The table lists the minimum optical phonon frequency, mean nearest-neighbour distance and density of 11 crystals that contain hafnium, calculated with MACE-MPA-0 in MACE. The mean atomic mass is not a result of the calculations. It follows from the formula.

```json
[
  {"crystal": "Hf5C2N3 (C2/m)", "mean atomic mass (u)": 95.8, "min. optical phonon at Γ (cm⁻¹)": 107.3, "mean nearest-neighbour distance (Å)": 2.263, "density (g/cm³)": 13.37},
  {"crystal": "Hf2TiVSi4 (Pmmm)", "mean atomic mass (u)": 71.0, "min. optical phonon at Γ (cm⁻¹)": -99.6, "mean nearest-neighbour distance (Å)": 2.582, "density (g/cm³)": 7.60},
  {"crystal": "CaMgHfGe2 (Cmmm)", "mean atomic mass (u)": 77.6, "min. optical phonon at Γ (cm⁻¹)": 61.1, "mean nearest-neighbour distance (Å)": 2.745, "density (g/cm³)": 6.17},
  {"crystal": "CsScHf2O6 (P4/mmm)", "mean atomic mass (u)": 63.1, "min. optical phonon at Γ (cm⁻¹)": -305.7, "mean nearest-neighbour distance (Å)": 2.201, "density (g/cm³)": 7.49},
  {"crystal": "BaHfSe2 (R3m)", "mean atomic mass (u)": 118.4, "min. optical phonon at Γ (cm⁻¹)": 34.9, "mean nearest-neighbour distance (Å)": 2.716, "density (g/cm³)": 5.66},
  {"crystal": "Hf2VWO8 (C2/m)", "mean atomic mass (u)": 60.0, "min. optical phonon at Γ (cm⁻¹)": -95.8, "mean nearest-neighbour distance (Å)": 2.039, "density (g/cm³)": 8.11},
  {"crystal": "HfNbGeO6 (Imm2)", "mean atomic mass (u)": 48.9, "min. optical phonon at Γ (cm⁻¹)": -221.0, "mean nearest-neighbour distance (Å)": 2.132, "density (g/cm³)": 7.68},
  {"crystal": "ZrHfTi2S8 (Pmm2)", "mean atomic mass (u)": 51.8, "min. optical phonon at Γ (cm⁻¹)": -127.1, "mean nearest-neighbour distance (Å)": 2.432, "density (g/cm³)": 3.87},
  {"crystal": "Ba2Hf2Te3Se3 (P-6m2)", "mean atomic mass (u)": 125.1, "min. optical phonon at Γ (cm⁻¹)": -50.6, "mean nearest-neighbour distance (Å)": 2.967, "density (g/cm³)": 6.41},
  {"crystal": "HfSiGe2O6 (P4/mmm)", "mean atomic mass (u)": 44.8, "min. optical phonon at Γ (cm⁻¹)": -348.8, "mean nearest-neighbour distance (Å)": 2.010, "density (g/cm³)": 6.21},
  {"crystal": "Hf2Au (I4/mmm)", "mean atomic mass (u)": 184.7, "min. optical phonon at Γ (cm⁻¹)": 78.4, "mean nearest-neighbour distance (Å)": 2.964, "density (g/cm³)": 15.09}
]
```

Across the table, mean atomic mass and minimum optical phonon frequency largely rise together. Compare CsScHf2O6 and ZrHfTi2S8: mean atomic mass 63.1 u and 51.8 u, minimum optical phonon frequency -305.7 cm⁻¹ and -127.1 cm⁻¹. Despite the higher mean atomic mass, CsScHf2O6 has the lower minimum optical phonon frequency. The highest minimum optical phonon frequency belongs to Hf5C2N3 and the lowest minimum optical phonon frequency to HfSiGe2O6. The table reports imaginary phonon frequencies as negative values. Any such value means that the structure is not stable in this form.